Here are 8 crystals that contain manganese with their mean nearest-neighbour distance, density and density of states near the Fermi level. The values come from rSCAN calculations run in VASP 6.6.1. Mean atomic mass comes from the formula alone, not from the calculations.

```
crystal  structure  mean nearest-neighbour distance (Å)  mean atomic mass (u)  density (g/cm³)  DOS within 0.2 eV of the Fermi level (states/eV per atom)
MnAu2       I4/mmm                                 2.77                   150             14.8                                                      0.317
MnPd2Sb    Heusler                                 2.79                    97              9.7                                                      0.339
MnCo2Pb    Heusler                                 2.62                    95             11.4                                                      0.568
MnNi2Sb    Heusler                                 2.61                    74              9.0                                                      0.493
MnCo2Sn    Heusler                                 2.57                    73              9.2                                                      0.398
MnInCo2    Heusler                                 2.59                    72              8.9                                                      0.998
MnNi     CsCl type                                 2.52                    57              7.6                                                      0.533
Mn3NiN       Pm-3m                                 1.99                    48              8.0                                                      1.228
```

There is a rough trend. A higher mean atomic mass usually comes with a higher density. MnPd2Sb and MnCo2Pb go against this. MnPd2Sb has the higher mean atomic mass of the two (97 u against 95 u), yet its density is lower: 9.7 g/cm³ against 11.4 g/cm³. The atoms of MnPd2Sb take up more room than those of MnCo2Pb (16.7 Å³ against 13.9 Å³ per atom). That alone makes MnPd2Sb the less dense crystal, even though its atoms are heavier, because density is mean atomic mass over volume per atom.